The table below collects the calculated mean nearest-neighbour distance and density of 17 crystals of three elements, obtained with PBE in SIESTA.

```
crystal,structure,mean nearest-neighbour distance (Å),density (g/cm³)
TaVSe5,Cmmm,2.40,3.920
AlGaNi2,P4/mmm,2.52,7.188
VMoGe4,P2_1/m,2.60,7.551
Ba4SeS3,Pm-3m,3.26,4.354
TiTaGe4,F222,2.66,8.691
InCu7O4,C2/m,1.91,5.858
Al3Sb2P,I-4m2,2.57,3.646
CoNiRu2,P4/mmm,2.53,10.607
Hf2NiIr,P4/mmm,2.78,14.993
Zr3CN,R-3,2.29,6.604
AgPtW2,Pmm2,2.76,17.394
TiNbSe4,Cmmm,2.54,5.370
CoAgBr2,R3m,2.48,5.401
TiTa2C3,C2/m,2.20,11.287
GaInN2,Cm,2.03,6.322
BaFe2S3,Cmcm,2.35,4.743
TiMoC,P3m1,2.12,6.808
```

Of the crystals listed, AgPtW2 has the highest density, 17.394 g/cm³, and Al3Sb2P the lowest, 3.646 g/cm³. Within this set, knowing the density gives no clear indication of the mean nearest-neighbour distance. Averaged over the 3 crystals that contain nickel, the density comes to 10.929 g/cm³, while the others average 6.996 g/cm³.